## Formation energy, density and volume per atom across crystals of space group Cmmm that contain selenium

Below you'll find formation energy, density and volume per atom for 10 crystals of space group Cmmm that contain selenium. These are calculated values. I used the unnamed code with r2SCAN. The mean atomic mass only depends on the formula. It isn't one of the calculated values.

| crystal | mean atomic mass (u) | formation energy (eV/atom) | density (g/cm³) | volume per atom (Å³) |
|---|---|---|---|---|
| AlWSe2S2 | 72 | −0.56 | 5.8 | 20.684 |
| TaNb3Se8 | 91 | −0.77 | 6.4 | 23.446 |
| TaVSe5 | 90 | −0.27 | 4.0 | 36.895 |
| Bi4TeSeO4 | 111 | −0.99 | 9.4 | 19.535 |
| NbBiSe4 | 103 | −0.44 | 6.1 | 28.189 |
| Mg3ZnSe4 | 57 | −1.21 | 4.7 | 20.087 |
| TaSeO | 92 | −1.65 | 9.3 | 16.497 |
| Ta2Se5 | 108 | −0.48 | 6.3 | 28.348 |
| NbPSe4 | 73 | −0.23 | 5.2 | 23.214 |
| InSbSe4 | 92 | −0.15 | 5.5 | 27.974 |

The volume per atom ranges from 16.497 Å³ for TaSeO to 36.895 Å³ for TaVSe5. There is a rough trend. A larger volume per atom mostly comes with a higher formation energy. Compare Ta2Se5 with NbPSe4. Ta2Se5 has a larger volume per atom (28.348 Å³ against 23.214 Å³). Its formation energy, though, is lower: −0.48 eV/atom against −0.23 eV/atom.